Elastic constant C44 and lattice parameter a across a set of crystals with the bcc structure

For this exercise we calculated the elastic constant C44 and lattice parameter a of 8 crystals with the bcc structure with SevenNet-0, using SevenNet 0.13.0, and collected the results in the table.

```
crystal  C44 (GPa)   a (Å)
K              7.6  5.3309
Ca            11.9  4.3641
Na             4.6  4.2048
Bi             9.8  3.9913
Sc            12.4  3.6756
Mg            16.0  3.5722
Au            22.1  3.3183
Ti            13.4  3.2520
```

Of the crystals in the table, Au has the highest elastic constant C44, 22.1 GPa, and Na has the lowest, 4.6 GPa. In most cases, the crystal with the higher elastic constant C44 has the smaller lattice parameter a. K and Na go against this. The elastic constant C44 is higher for K (7.6 GPa) than for Na (4.6 GPa), whereas the lattice parameter a of K, 5.3309 Å, is larger than that of Na, 4.2048 Å.